Calculated values of change in volume per atom and distance to the site's neighbours for 19 point defects in crystals that contain indium are collected in the table. All calculations used PBEsol and were run in the unnamed code.

```
crystal      crystal structure                                                               defect  change in volume (%)  mean distance to neighbours (Å)
InHg                      R-3m                      4% Si, +2.4% biaxial strain in the (0001) plane                -1.366                           2.7964
In3Cu2Au2Sn               P3m1                                                             12.5% Ni                -1.465                           2.6272
NaInRe2O8                  I-4                                            N-doped, cell of 24 atoms               -13.286                           1.7377
In2S3                     R-3c                                           Fe-doped, cell of 40 atoms                -1.414                           2.4746
In5CuSe8                 F-43m                                           Cd-doped, cell of 28 atoms                -0.277                           2.7579
Ga3InP4                   Amm2                                           Te-doped, cell of 32 atoms                 3.084                           2.7052
Zr6In2Co                 P-62m                                                             16.7% Mg                -0.231                           3.0866
AlGaInP3                    C2                                           Ge-doped, cell of 36 atoms                 0.354                           2.4013
Ga3In3As5P                  R3                                           Cd-doped, cell of 48 atoms                -0.530                           2.5682
AlIn3N4                     Cm                                            O-doped, cell of 32 atoms                 0.642                           2.1627
Ga4In2Sb5As                 Pm                                           Sn-doped, cell of 24 atoms                 1.015                           2.8052
In7Sb3As4                   C2                                           Ge-doped, cell of 28 atoms                -1.393                           2.6237
InCuO2                    R-3m                                           Hg-doped, cell of 28 atoms                 1.544                           2.3624
Al2GaInO6                   Cm                                           Sn-doped, cell of 40 atoms                 0.935                           2.1012
InAgSe2O8                 C2/m                                            N-doped, cell of 48 atoms                -0.674                           1.6890
AlIn3Sb3N                  R3m  C-doped, +1.2% biaxial strain in the (0001) plane, cell of 32 atoms                 0.106                           1.9954
InTe                 rock salt                                           Zn-doped, cell of 32 atoms                -1.368                           2.9457
In4Te3                    R-3m                                                             8.33% Cl                 0.355                           3.1393
InN                zinc blende                                           Ag-doped, cell of 32 atoms                -0.019                           2.2012
```

Among these crystals, the distance to the site's neighbours is largest for In4Te3 with 8.33% Cl (3.1393 Å) and smallest for N-doped InAgSe2O8 (1.6890 Å). The distance to the site's neighbours and the change in volume per atom show no clear relation in this table.